UPET calculations at the PET-OMAD-S level supplied the shear modulus, volume per atom and bulk modulus of the 6 crystals of three elements collected here. The mean atomic mass column is read off the formula, not computed in the runs.

\begin{tabular}{lrrrrr}
\hline
crystal & structure & shear modulus (GPa) & mean atomic mass (u) & volume per atom (Å³) & bulk modulus (GPa) \\
\hline
SnPbTe2 & P4/mmm & 21.03 & 145 & 32.317 & 42.9 \\
HgZnTe2 & P3m1 & 15.74 & 130 & 31.216 & 43.2 \\
BaSrAl8 & Cmmm & 20.20 & 44 & 22.348 & 50.7 \\
Al4P3N & Amm2 & 48.37 & 27 & 17.511 & 95.1 \\
Li2HfF6 & P-31m & 37.47 & 34 & 10.922 & 59.7 \\
Ta3WC4 & Pm-3m & 150.30 & 97 & 10.774 & 321.0 \\
\hline
\end{tabular}

Sorting the table by bulk modulus reveals a broad trend: crystals with a higher bulk modulus mostly have a smaller volume per atom. One pair that goes against it is Al4P3N and Li2HfF6. Although Al4P3N has the higher bulk modulus, 95.1 GPa compared with 59.7 GPa, its volume per atom of 17.511 Å³ is larger than the 10.922 Å³ of Li2HfF6. The highest bulk modulus in the table belongs to Ta3WC4, at 321.0 GPa, and the lowest bulk modulus to SnPbTe2, at 42.9 GPa.